Calculated band gaps of crystals that contain nitrogen

For 15 crystals that contain nitrogen, the table gives the band gaps. These are calculated values, obtained with HSE06@PBE in GPAW 26.7.0. The crystal structures were relaxed beforehand with PBEsol, a different method from the one used for the values here. The mean atomic mass is not a calculated result. It follows directly from the chemical formula.

| crystal | band gap (eV) | mean atomic mass (u) |
|---|---|---|
| Ga2BiN3 (Cm) | 1.239 | 65 |
| Ga4As2PN (Aem2) | 1.210 | 59 |
| YInN2 (C2/m) | 1.451 | 58 |
| Zn3WN4 (Pm) | 1.726 | 55 |
| YGaInN3 (C2/m) | 1.546 | 53 |
| MgIn2GeN4 (I-4) | 1.925 | 48 |
| YGa4InN6 (Cm) | 2.365 | 47 |
| Y2AlInN4 (P3m1) | 2.086 | 47 |
| AlSbN2 (Cm) | 1.909 | 44 |
| YAlGa2N4 (P3m1) | 3.067 | 39 |
| Mg2SiSnN4 (I-42m) | 2.643 | 31 |
| Al3P2N (Imm2) | 1.069 | 26 |
| Mg2SiGeN4 (P2_1) | 4.857 | 26 |
| ZnH4SeN2 (P2_1) | 3.615 | 22 |
| BeSiN2 (Pna2_1) | 6.510 | 16 |

At 6.510 eV, BeSiN2 tops the table in band gap, while Al3P2N sits at the bottom with 1.069 eV. There is a general tendency for a larger band gap to go with a lower mean atomic mass. Do not expect it to hold for every pair. The trend does not hold for MgIn2GeN4 compared with Al3P2N. Although MgIn2GeN4 has the larger band gap, 1.925 eV against 1.069 eV, its mean atomic mass of 48 u is higher than the 26 u of Al3P2N. The 3 crystals that contain silicon have a mean band gap of 4.670 eV. The others average 1.934 eV.